**Crystals that contain bromine: computed band gaps**

For 11 crystals that contain bromine, band gaps were calculated with HSE06 in VASP 6.6.1. The table sums up what came out. We did not relax the structures in this step. That had already been done with PBE. Mean atomic mass is listed for reference only. It comes from the formula, not from the calculations.

<table>
<tr><th>crystal</th><th>structure</th><th>mean atomic mass (u)</th><th>band gap (eV)</th></tr>
<tr><td>PbBr2</td><td>rutile</td><td>122.3</td><td>3.379</td></tr>
<tr><td>Cs2TlBiBr6</td><td>Fm-3m</td><td>115.9</td><td>2.326</td></tr>
<tr><td>CsAuBr3</td><td>C2/m</td><td>113.9</td><td>1.094</td></tr>
<tr><td>Cs2InBiBr5Cl</td><td>I4mm</td><td>102.5</td><td>1.357</td></tr>
<tr><td>Cs2SnI3BrCl2</td><td>Cm</td><td>101.8</td><td>1.579</td></tr>
<tr><td>RbSrIBr2</td><td>P4/mmm</td><td>92.0</td><td>4.753</td></tr>
<tr><td>Rb2SnBr6</td><td>Fm-3m</td><td>85.5</td><td>2.333</td></tr>
<tr><td>Ca2PbBr6</td><td>P-3m1</td><td>85.2</td><td>4.066</td></tr>
<tr><td>Rb2ScAgBr6</td><td>Fm-3m</td><td>80.3</td><td>4.136</td></tr>
<tr><td>NaBr</td><td>rock salt</td><td>51.4</td><td>5.274</td></tr>
<tr><td>K2BrCl</td><td>R-3m</td><td>48.4</td><td>5.692</td></tr>
</table>

- The largest band gap in the table belongs to K2BrCl, at 5.692 eV, and the smallest to CsAuBr3, at 1.094 eV.
- In most cases a larger band gap goes along with a lower mean atomic mass.
- Compare PbBr2 with Cs2InBiBr5Cl: PbBr2 has the larger band gap, 3.379 eV against 1.357 eV, and still its mean atomic mass is higher, 122.3 u against 102.5 u.
- The same kind of exception shows up for RbSrIBr2 and Ca2PbBr6. Although RbSrIBr2 has the larger band gap of the two (4.753 eV vs. 4.066 eV), its mean atomic mass of 92.0 u is higher than the 85.2 u of Ca2PbBr6.
- Cs2TlBiBr6 and Rb2SnBr6 have nearly the same band gap (2.326 eV and 2.333 eV), but their values for mean atomic mass differ clearly: 115.9 u against 85.5 u.